Below are the formation energy, density and Fermi velocity of 17 crystals that contain titanium. None of these numbers comes from experiment. They were all calculated in VASP 6.6.1 at the LDA level. Expect LDA to give volumes slightly below measurement. The densities will be slightly above.

| crystal | structure | formation energy (eV/atom) | density (g/cm³) | mean Fermi velocity (×10⁵ m/s) |
|---|---|---|---|---|
| Ti2CN | R-3m | −1.5911 | 5.4 | 6.2 |
| TiSeS | R3m | −1.1851 | 4.7 | 2.0 |
| TiSe2 | CdI2 type | −1.1567 | 5.7 | 4.5 |
| RbTiSeS | Pmm2 | −1.0582 | 3.4 | 1.4 |
| TiMoCN | P3m1 | −0.9687 | 7.4 | 3.2 |
| TiC | rock salt | −0.9332 | 5.1 | 5.5 |
| TiSnN2 | R-3m | −0.7791 | 6.9 | 2.7 |
| TiRuSi2 | P4/mmm | −0.5099 | 6.5 | 4.6 |
| TiVSi2 | Pmm2 | −0.4819 | 4.8 | 4.5 |
| HfTiGe2 | P-6m2 | −0.4695 | 9.2 | 3.9 |
| TiCo2Sn | Heusler | −0.4478 | 9.0 | 1.9 |
| TiFeIrRe | P4mm | −0.1458 | 15.1 | 2.3 |
| TiCoCu2 | P4mm | −0.1439 | 8.3 | 3.0 |
| TiMo3 | P4/mmm | −0.1416 | 9.3 | 6.2 |
| TiNbMo2 | Heusler | −0.1180 | 8.9 | 5.3 |
| Ti2Ag | I4/mmm | −0.0890 | 7.0 | 3.2 |
| TiCu2Mo | P4mm | 0.0962 | 8.5 | 2.3 |

There is a trend here. As the density goes up, the formation energy tends to go up too. Expect some exceptions. The trend does not hold for every pair. Compare HfTiGe2 with Ti2Ag. The density of HfTiGe2 is 9.2 g/cm³, that of Ti2Ag is 7.0 g/cm³. But the formation energy of HfTiGe2 is lower, at −0.4695 eV/atom against −0.0890 eV/atom. We see the same kind of exception for TiFeIrRe and TiCu2Mo. The density is higher for TiFeIrRe (15.1 g/cm³) than for TiCu2Mo (8.5 g/cm³). The formation energy does not follow. It is lower for TiFeIrRe (−0.1458 eV/atom) than for TiCu2Mo (0.0962 eV/atom). Look at the 3 crystals that contain carbon. On average their formation energy is −1.1643 eV/atom. For all the others it is −0.4736 eV/atom. In this set, TiCu2Mo has the highest formation energy: 0.0962 eV/atom. Ti2CN lies at the other end, with −1.5911 eV/atom.